Computed shear modulus, mean nearest-neighbour distance, bulk modulus and density across crystals that contain phosphorus

Collected here are the shear modulus, mean nearest-neighbour distance, bulk modulus and density of 10 crystals that contain phosphorus, as obtained from MACE-MPA-0 calculations in MACE.

<table>
<tr><th>crystal</th><th>structure</th><th>shear modulus (GPa)</th><th>mean nearest-neighbour distance (Å)</th><th>bulk modulus (GPa)</th><th>density (g/cm³)</th></tr>
<tr><td>SnPbP2</td><td>P2/c</td><td>10</td><td>2.440</td><td>37.8</td><td>6.0</td></tr>
<tr><td>Na4Mg4SbP3</td><td>Cm</td><td>14</td><td>2.659</td><td>26.5</td><td>2.1</td></tr>
<tr><td>Hf3P2S3</td><td>P-62m</td><td>26</td><td>2.550</td><td>101.7</td><td>7.6</td></tr>
<tr><td>AlGa3SbAs2P</td><td>Cm</td><td>31</td><td>2.451</td><td>63.5</td><td>4.6</td></tr>
<tr><td>Al2SbP</td><td>Cm</td><td>33</td><td>2.451</td><td>70.4</td><td>3.5</td></tr>
<tr><td>Ga8SbAsP6</td><td>Cm</td><td>39</td><td>2.402</td><td>73.7</td><td>4.4</td></tr>
<tr><td>Ga4AsP3</td><td>P-43m</td><td>43</td><td>2.402</td><td>79.0</td><td>4.3</td></tr>
<tr><td>Ce2AsP</td><td>R-3m</td><td>46</td><td>2.922</td><td>65.0</td><td>6.3</td></tr>
<tr><td>Co3Ni3As4P2</td><td>Cm</td><td>63</td><td>2.265</td><td>147.6</td><td>7.4</td></tr>
<tr><td>MnAsPO6</td><td>P312</td><td>73</td><td>1.805</td><td>144.2</td><td>4.6</td></tr>
</table>

Where the bulk modulus is higher, the shear modulus is mostly higher too. Compared with Ce2AsP, Hf3P2S3 has the higher bulk modulus (101.7 GPa against 65.0 GPa). Even so, its shear modulus is lower: 26 GPa against 46 GPa. At one end of the range lies MnAsPO6, with a shear modulus of 73 GPa. At the other lies SnPbP2, with 10 GPa. Taken on their own, the 6 crystals that contain arsenic give a mean shear modulus of 49 GPa, against 21 GPa for the rest.